Below are calculated values for 12 crystals that contain hafnium. The table gives the density, mean nearest-neighbour distance and band gap, computed with revTPSS in VASP. The mean atomic mass column is not computed. It is fixed by the chemical formula.

| crystal | structure | density (g/cm³) | mean nearest-neighbour distance (Å) | mean atomic mass (u) | band gap (eV) |
|---|---|---|---|---|---|
| HfOs | CsCl type | 18.331 | 2.789 | 184.36 | 0.000 |
| Hf2CN | P4/mmm | 13.362 | 2.282 | 95.75 | 0.000 |
| HfPbO3 | cubic perovskite | 10.247 | 2.234 | 86.74 | 2.433 |
| HfSnPb2O6 | P4/mmm | 9.737 | 2.210 | 80.76 | 2.439 |
| HfWO5 | I4mm | 5.389 | 1.876 | 63.19 | 1.591 |
| HfSn3O6 | P4/mmm | 7.659 | 2.204 | 63.06 | 1.771 |
| Hf3TiO8 | P-43m | 9.207 | 2.002 | 59.28 | 3.475 |
| Hf2GeSnO8 | Immm | 7.957 | 1.980 | 56.36 | 2.070 |
| ZrHfO4 | P-4m2 | 8.278 | 2.076 | 55.62 | 4.349 |
| ZrHfO4 | R-3m | 8.479 | 2.189 | 55.62 | 3.512 |
| CaHfO3 | cubic perovskite | 6.489 | 2.212 | 53.31 | 3.789 |
| ZrHf2TiO8 | I-42m | 7.896 | 1.985 | 52.01 | 3.403 |

Compare Hf2GeSnO8 (mean atomic mass 56.36 u, band gap 2.070 eV) with ZrHfO4 (P-4m2) (mean atomic mass 55.62 u, band gap 4.349 eV). The mean atomic masses nearly match, the band gaps do not. As a tendency, the band gap is smaller in crystals whose mean atomic mass is higher. An exception to the trend: ZrHfO4 (P-4m2) has a higher mean atomic mass than ZrHf2TiO8 (55.62 u against 52.01 u), but a larger band gap (4.349 eV against 3.403 eV). The mean band gap is 3.755 eV for the 3 crystals that contain zirconium, and 1.952 eV for the others.

Whether every crystal in this list can be made is not shown by these calculations. Some are known only on paper.